### Crystals of space group Cm compared by volume per atom, minimum optical phonon frequency and formation energy

This memo covers 15 crystals of space group Cm. Their volume per atom, minimum optical phonon frequency and formation energy come from PET-OMat-S calculations run in UPET 0.3.1 and are given in the table that follows.

```
crystal	volume per atom (Å³)	min. optical phonon at Γ (cm⁻¹)	formation energy (eV/atom)
TaCr5N6	8.6	132.6	-0.651
Sc3AlGaN5	10.7	73.1	-1.377
NiCuRu2	12.7	119.6	0.214
Ga6AsN5	13.3	72.9	-0.295
Al3Ga3Sb2N4	15.5	94.0	-0.399
HfCrAs4	17.8	105.8	-0.341
Be3Cd3SeS5	20.4	39.7	-0.703
Ca4LiGaAs4	24.6	78.5	-0.993
Cd7Te3Se3S	25.8	-49.8	-0.385
Si8GeSn3	25.9	21.8	0.213
SiGe2Pb	27.3	33.6	0.211
AlIn6Sb2As5	30.5	35.6	-0.208
SbAs3Te5Se	31.7	-35.2	-0.049
Ge2Bi2Te5	34.2	-70.5	-0.114
SiSn3Pb2	35.6	20.4	0.194
```

The largest volume per atom in the table belongs to SiSn3Pb2, and the smallest volume per atom belongs to TaCr5N6. Sorting by minimum optical phonon frequency and by volume per atom gives broadly opposite orders, since crystals with a higher minimum optical phonon frequency tend to have a smaller volume per atom.

HfCrAs4 and Sc3AlGaN5 go against this tendency. The minimum optical phonon frequency of HfCrAs4 (105.8 cm⁻¹) is higher than that of Sc3AlGaN5 (73.1 cm⁻¹), yet its volume per atom (17.8 Å³) is larger than the volume per atom of Sc3AlGaN5 (10.7 Å³). The 4 crystals that contain nitrogen have a mean volume per atom of 12.0 Å³. The others average 26.0 Å³.

Check the table for negative phonon frequencies before using a structure. A negative value stands for an imaginary frequency, and so the structure is not stable in this form. The calculations cover structures regardless of whether they can be made. Some of these crystals exist only on paper.